For 6 arsenic-doped crystals that contain tellurium, the table gives the maximum gap near the Fermi level and distance to the site's neighbours as calculated with PBEsol in VASP 6.6.1.

```json
[
  {"crystal": "MgZnTe2", "crystal structure": "P-4m2", "defect": "As-doped, cell of 32 atoms", "max. gap near the Fermi level (eV)": 1.4, "mean distance to neighbours (Å)": 2.4844},
  {"crystal": "InSb3Te6", "crystal structure": "–", "defect": "As-doped, sheet, cell of 20 atoms", "max. gap near the Fermi level (eV)": 0.3, "mean distance to neighbours (Å)": 2.7376},
  {"crystal": "CdTe", "crystal structure": "wurtzite", "defect": "As-doped, cell of 36 atoms", "max. gap near the Fermi level (eV)": 0.6, "mean distance to neighbours (Å)": 2.5805},
  {"crystal": "GeSnSb4Te8", "crystal structure": "–", "defect": "As-doped, sheet, cell of 28 atoms", "max. gap near the Fermi level (eV)": 0.4, "mean distance to neighbours (Å)": 2.9034},
  {"crystal": "Sc2GeTe4", "crystal structure": "–", "defect": "As-doped, sheet, cell of 28 atoms", "max. gap near the Fermi level (eV)": 0.5, "mean distance to neighbours (Å)": 2.7919},
  {"crystal": "MgZn5Te6", "crystal structure": "Cm", "defect": "As-doped, cell of 24 atoms", "max. gap near the Fermi level (eV)": 1.2, "mean distance to neighbours (Å)": 2.4712}
]
```

The distance to the site's neighbours is largest for As-doped GeSnSb4Te8 and smallest for As-doped MgZn5Te6: 2.9034 Å against 2.4712 Å. Crystals with a larger distance to the site's neighbours mostly have a smaller maximum gap near the Fermi level. Compare As-doped MgZnTe2 and As-doped MgZn5Te6. The distance to the site's neighbours of As-doped MgZnTe2 is larger, 2.4844 Å against 2.4712 Å, but its maximum gap near the Fermi level is larger: 1.4 eV against 1.2 eV.